# Formation energy, mean nearest-neighbour distance and net spin moment per atom for a set of crystals of three elements

We consider here 9 crystals of three elements, whose formation energy, mean nearest-neighbour distance and net spin moment per atom were computed with LDA in VASP 6.6.1 and are listed in the table that follows. Unlike the other columns, the mean atomic mass is fixed by the formula alone and was not calculated.

```
crystal    structure  mean atomic mass (u)  formation energy (eV/atom)  mean nearest-neighbour distance (Å)  net moment per atom (μB)
Fe3Co4Pt      I4/mmm                    75                      0.0316                                 2.40                       1.8
Co3Ni3Pt2      P-4m2                    93                     -0.0449                                 2.52                       0.9
ZnCr2Se4      spinel                    69                     -0.4363                                 2.43                       0.8
TiFeO3           R3c                    30                     -2.5060                                 1.91                       0.8
Cr2CuSe4      spinel                    69                     -0.3645                                 2.35                       0.7
Co3Ag3Sn2        R3m                    92                      0.2397                                 2.53                       0.4
ZnNi2O4       spinel                    35                     -1.3001                                 1.92                       0.3
TiAlO3           R3c                    25                     -3.2687                                 1.88                       0.2
CoNiC2        P4/mmm                    35                      1.2320                                 2.12                       0.2
```

The extremes of mean nearest-neighbour distance are found in Co3Ag3Sn2 (2.53 Å) and TiAlO3 (1.88 Å). There is a general tendency for the mean nearest-neighbour distance to be larger in those crystals whose mean atomic mass is higher. Compare Fe3Co4Pt with ZnCr2Se4. With 75 u against 69 u, Fe3Co4Pt has a higher mean atomic mass, yet its mean nearest-neighbour distance of 2.40 Å is smaller than the 2.43 Å of ZnCr2Se4.